# Mean nearest-neighbour distance, maximum zone-centre phonon frequency without LO shift and formation energy computed for a set of crystals of space group C2/m

For 8 crystals of space group C2/m, the mean nearest-neighbour distance, maximum zone-centre phonon frequency without LO shift and formation energy were calculated with PBE+D3(BJ) in VASP and are given in the table. The mean atomic mass is given by the composition and needs no calculation.

| crystal | mean nearest-neighbour distance (Å) | max. phonon at Γ, no LO shift (cm⁻¹) | mean atomic mass (u) | formation energy (eV/atom) |
|---|---|---|---|---|
| As2Te3 | 2.749 | 190.7 | 107 | −0.01 |
| ZrSeS | 2.589 | 311.2 | 67 | −1.50 |
| Hf3Se2S4 | 2.556 | 312.7 | 91 | −1.57 |
| As2Se3 | 2.537 | 241.5 | 77 | −0.13 |
| TiSnS4 | 2.467 | 352.1 | 49 | −0.89 |
| HfSeS | 2.573 | 308.7 | 97 | −1.51 |
| SbBr3 | 2.824 | 194.4 | 90 | −0.83 |
| As2S3 | 2.382 | 340.2 | 49 | −0.20 |

In general, the mean nearest-neighbour distance is smaller where the maximum zone-centre phonon frequency without LO shift is higher. Compared with As2Se3, ZrSeS goes against the tendency. Its maximum zone-centre phonon frequency without LO shift is higher (311.2 cm⁻¹ against 241.5 cm⁻¹), but its mean nearest-neighbour distance is larger (2.589 Å against 2.537 Å).